For 9 crystals of three elements, maximum zone-centre phonon frequency without LO shift, volume per atom, minimum optical phonon frequency and effective electron mass were computed with the unnamed plane-wave code at the r2SCAN+D3(BJ) level and are collected below.

| crystal | max. phonon at Γ, no LO shift (cm⁻¹) | volume per atom (Å³) | min. optical phonon at Γ (cm⁻¹) | electron mass (mₑ) |
|---|---|---|---|---|
| MgGa2Se4 (R-3m) | 330.6 | 23.95 | 35.9 | 0.14 |
| BiTeF (P6_3mc) | 216.5 | 27.00 | 10.4 | 0.29 |
| Si3SnO8 (Immm) | 954.1 | 8.79 | 84.0 | 0.37 |
| Al2AsP (R3m) | 454.6 | 21.41 | 67.9 | 0.32 |
| Bi4TeSe5 (Cm) | 177.2 | 30.37 | 38.7 | 0.15 |
| KNa2Cl3 (Immm) | 234.6 | 24.54 | 77.3 | 0.42 |
| YAl3O6 (R3) | 775.1 | 9.51 | 165.9 | 0.48 |
| AsTeS2 (P1) | 374.2 | 29.36 | 42.2 | 0.36 |
| LuSbO4 (I4_1/a) | 747.4 | 11.97 | 61.6 | 0.37 |

The data show a tendency for volume per atom to be smaller where maximum zone-centre phonon frequency without LO shift is higher. For AsTeS2 and KNa2Cl3, the trend is reversed: 374.2 cm⁻¹ against 234.6 cm⁻¹ in maximum zone-centre phonon frequency without LO shift, but 29.36 Å³ against 24.54 Å³ in volume per atom, so the volume per atom of AsTeS2 is larger. Among the 3 crystals that contain oxygen, the mean volume per atom is 10.09 Å³. For all others it is 26.11 Å³.